Calculated longitudinal speed of sound, shear modulus, volume per atom and Debye temperature for crystals of space group Immm

Calculations with SevenNet-0 in SevenNet give the longitudinal speed of sound, shear modulus, volume per atom and Debye temperature of the 10 crystals of space group Immm shown in the table.

```
crystal     longitudinal speed of sound (km/s)  shear modulus (GPa)  volume per atom (Å³)  elastic Debye temperature (K)
Zr2Ti2CrN5                                 7.9               102.50                 10.69                          614.7
YZrB4                                      7.9               115.08                 11.08                          673.5
Ti2CrN3                                    7.9                84.84                  9.31                          616.1
Zr4TiN5                                    7.7               104.01                 11.82                          573.7
Nb3VO8                                     6.8                53.42                 12.18                          466.7
ScHfB4                                     6.5                91.02                  9.99                          541.7
NiCu2Rh2                                   5.2                55.28                 12.75                          334.6
Co4Ni                                      5.1                64.09                 10.87                          401.1
Fe2NiCu2                                   5.0                44.84                 11.45                          339.4
Mn5In6Co                                   3.6                26.43                 19.46                          236.0
```

As a rule, though not without exception, a crystal with a larger volume per atom has a lower Debye temperature. Compare YZrB4 and ScHfB4: the volume per atom is 11.08 Å³ for YZrB4 and 9.99 Å³ for ScHfB4, so YZrB4 has the larger volume per atom. Its Debye temperature, however, is higher: 673.5 K against 541.7 K. At one end of the volume per atom range stands Mn5In6Co with 19.46 Å³. At the other end stands Ti2CrN3 with 9.31 Å³. Although the volume per atom of YZrB4 (11.08 Å³) nearly equals that of Co4Ni (10.87 Å³), the Debye temperature differs clearly, 673.5 K for YZrB4 and 401.1 K for Co4Ni.